For 10 ruthenium-doped crystals we compute the distance to the site's neighbours, substitution energy and change in volume per atom with PBEsol in the unnamed plane-wave code. The table gives the values.

\begin{tabular}{lrrrrr}
\hline
crystal & crystal structure & defect & mean distance to neighbours (Å) & substitution energy (eV) & change in volume (\%) \\
\hline
ZnS & P6\_3mc & Ru-doped, cell of 32 atoms & 2.3013 & 3.47 & -0.2 \\
ZrHf3Ti2N6 & C2/m & Ru-doped, cell of 24 atoms & 2.2048 & 4.84 & 0.1 \\
Co3PdSi4 & R3 & Ru-doped, cell of 32 atoms & 2.6188 & -0.25 & 1.3 \\
CoRh & WC type & Ru-doped, cell of 36 atoms & 2.6134 & 0.05 & 0.4 \\
Ta2O5 & Cmmm & Ru-doped, cell of 28 atoms & 1.9398 & 7.85 & -1.1 \\
Cu2ZnSnS4 & I-42m & Ru-doped, cell of 40 atoms & 2.2339 & 2.40 & 0.1 \\
ZrV2 & cubic Laves & Ru-doped, cell of 24 atoms & 2.5602 & -2.00 & 0.2 \\
FeCo3 & P4/mmm & Ru-doped, cell of 32 atoms & 2.4880 & 0.69 & 0.6 \\
VIr3 & Cu3Au type & Ru-doped, cell of 32 atoms & 2.6720 & 0.36 & -0.1 \\
Ta5NbN6 & Cm & Ru-doped, cell of 24 atoms & 2.2887 & 4.54 & 0.6 \\
\hline
\end{tabular}

Among the crystals, Ru-doped VIr3 reaches the largest distance to the site's neighbours with 2.6720 Å, while Ru-doped Ta2O5 shows the smallest distance to the site's neighbours with 1.9398 Å. The table shows a tendency for the substitution energy to decrease as the distance to the site's neighbours increases. A comparison of Ru-doped VIr3 and Ru-doped ZrV2 runs against this tendency. Ru-doped VIr3 has the larger distance to the site's neighbours of the two (2.6720 Å against 2.5602 Å), while its substitution energy (0.36 eV) is higher than that of Ru-doped ZrV2 (-2.00 eV). For the 3 crystals that contain cobalt, the mean distance to the site's neighbours is 2.5734 Å, compared with 2.3144 Å for the rest.